### Volume per atom, formation energy, Young's modulus and bulk modulus of crystals that contain silicon

The volume per atom, formation energy, Young's modulus and bulk modulus of 9 crystals that contain silicon are tabulated below. I obtained them from calculations with PET-MAD-S 1.6, carried out in UPET 0.3.1.

| crystal | volume per atom (Å³) | formation energy (eV/atom) | Young's modulus (GPa) | bulk modulus (GPa) |
|---|---|---|---|---|
| WMoSiB (P3m1) | 13.01 | -0.14 | 347.04 | 236.4 |
| Ti2WSiC2 (P6_3mc) | 11.92 | -0.72 | 296.13 | 194.2 |
| ZrSi2C3 (P6_3mc) | 12.30 | -0.11 | 157.64 | 173.5 |
| NbV2Si6 (C2/m) | 13.11 | -0.39 | 327.02 | 166.6 |
| Ru4Si3Ge (R3) | 13.42 | -0.55 | 181.62 | 158.5 |
| Ta2NbSi6 (C2/m) | 14.38 | -0.40 | 314.32 | 153.2 |
| TiVSi2 (R-3m) | 15.22 | -0.26 | 155.97 | 126.8 |
| ZrTiSiGe (Pm) | 16.91 | -0.79 | 199.49 | 125.7 |
| SiSn2Pb (P3m1) | 32.65 | 0.22 | 47.22 | 43.5 |

The volume per atom ranges from 11.92 Å³ for Ti2WSiC2 to 32.65 Å³ for SiSn2Pb. Bulk modulus and volume per atom broadly move in opposite directions. Most crystals with a higher bulk modulus have a smaller volume per atom. Not every crystal fits. Compared with Ti2WSiC2, WMoSiB has a higher bulk modulus (236.4 GPa versus 194.2 GPa) but a larger volume per atom (13.01 Å³ versus 11.92 Å³). Whether all of these crystals can actually be made is not something these calculations show. Some of them exist only on paper.